# Crystals of three elements: calculated longitudinal speed of sound and bulk modulus

For 11 crystals of three elements I calculated the longitudinal speed of sound and bulk modulus with rVV10 in VASP. The results are in the table that follows.

```json
[
  {"crystal": "Mg3BN3 (P4/mmm)", "longitudinal speed of sound (km/s)": 8.33, "bulk modulus (GPa)": 116.56},
  {"crystal": "BaSiO3 (cubic perovskite)", "longitudinal speed of sound (km/s)": 7.29, "bulk modulus (GPa)": 175.96},
  {"crystal": "BaTiO3 (cubic perovskite)", "longitudinal speed of sound (km/s)": 7.28, "bulk modulus (GPa)": 168.28},
  {"crystal": "PbZrO3 (cubic perovskite)", "longitudinal speed of sound (km/s)": 5.82, "bulk modulus (GPa)": 158.21},
  {"crystal": "SnPbO3 (cubic perovskite)", "longitudinal speed of sound (km/s)": 5.43, "bulk modulus (GPa)": 150.08},
  {"crystal": "HfPbO3 (cubic perovskite)", "longitudinal speed of sound (km/s)": 5.35, "bulk modulus (GPa)": 168.39},
  {"crystal": "GeSnS2 (P4/mmm)", "longitudinal speed of sound (km/s)": 4.76, "bulk modulus (GPa)": 58.24},
  {"crystal": "GeSnSe2 (P4/mmm)", "longitudinal speed of sound (km/s)": 4.17, "bulk modulus (GPa)": 51.83},
  {"crystal": "Ge4SeS3 (R3m)", "longitudinal speed of sound (km/s)": 4.10, "bulk modulus (GPa)": 40.81},
  {"crystal": "GeSnTe2 (P4/mmm)", "longitudinal speed of sound (km/s)": 3.77, "bulk modulus (GPa)": 43.23},
  {"crystal": "PdSeS (P2_1/c)", "longitudinal speed of sound (km/s)": 3.54, "bulk modulus (GPa)": 43.84}
]
```

In general, a higher bulk modulus goes with a higher longitudinal speed of sound in this set, with some exceptions. An example against the trend: HfPbO3 has a higher bulk modulus than Mg3BN3, 168.39 GPa compared with 116.56 GPa, and still a lower longitudinal speed of sound, 5.35 km/s compared with 8.33 km/s. The same happens with PdSeS and Ge4SeS3. Although PdSeS has the higher bulk modulus (43.84 GPa versus 40.81 GPa), its longitudinal speed of sound is lower: 3.54 km/s against 4.10 km/s for Ge4SeS3. BaSiO3 has the highest bulk modulus in the table, at 175.96 GPa, and Ge4SeS3 the lowest bulk modulus, at 40.81 GPa. The bulk modulus of BaTiO3, 168.28 GPa, is close to that of HfPbO3, 168.39 GPa. Their longitudinal speeds of sound are not close: 7.28 km/s for BaTiO3 and 5.35 km/s for HfPbO3. In GeSnS2 58.24 GPa, GeSnSe2 51.83 GPa, GeSnTe2 43.23 GPa, where a single element is replaced by the next one down its group each time, the bulk modulus decreases throughout.